# Calculated values of mean nearest-neighbour distance and net spin moment per atom for crystals of two elements

The table below lists the mean nearest-neighbour distance and net spin moment per atom of 12 crystals of two elements, as they were calculated with PBE in Quantum ESPRESSO. No calculation was needed for the mean atomic mass, which was obtained from the formula of each crystal.

| crystal | structure | mean nearest-neighbour distance (Å) | mean atomic mass (u) | net moment per atom (μB) |
|---|---|---|---|---|
| FeCo7 | Fmmm | 2.48 | 58.5 | 1.76 |
| Fe5Si3 | P6_3/mcm | 2.32 | 45.4 | 0.98 |
| CoO | R-3m | 2.11 | 37.5 | 0.00 |
| CoRh | P4/mmm | 2.55 | 80.9 | 0.95 |
| MnNi | P4/mmm | 2.53 | 56.8 | 2.20 |
| MnPt | CsCl type | 2.70 | 125.0 | 2.24 |
| Co3Cu | P-6m2 | 2.47 | 60.1 | 1.24 |
| MnFe2 | Fmmm | 2.44 | 55.5 | 1.72 |
| FeCo | R-3m | 2.52 | 57.4 | 2.09 |
| CrO2 | P4_2nm | 1.89 | 28.0 | 0.00 |
| NiPt | I4_1/amd | 2.64 | 126.9 | 0.55 |
| MnMo3 | R-3m | 2.66 | 85.7 | 0.00 |

The values of the mean nearest-neighbour distance spanned the range between CrO2, with 1.89 Å, and MnPt, with 2.70 Å. In most cases, a crystal with a larger mean nearest-neighbour distance than another also had a higher mean atomic mass. This did not hold for MnNi and Co3Cu. The mean nearest-neighbour distance of MnNi was larger (2.53 Å against 2.47 Å), while its mean atomic mass was lower (56.8 u against 60.1 u). With a mean nearest-neighbour distance of 2.64 Å for NiPt and 2.66 Å for MnMo3, the two were almost equal in this respect, yet their mean atomic mass differed clearly, at 126.9 u against 85.7 u.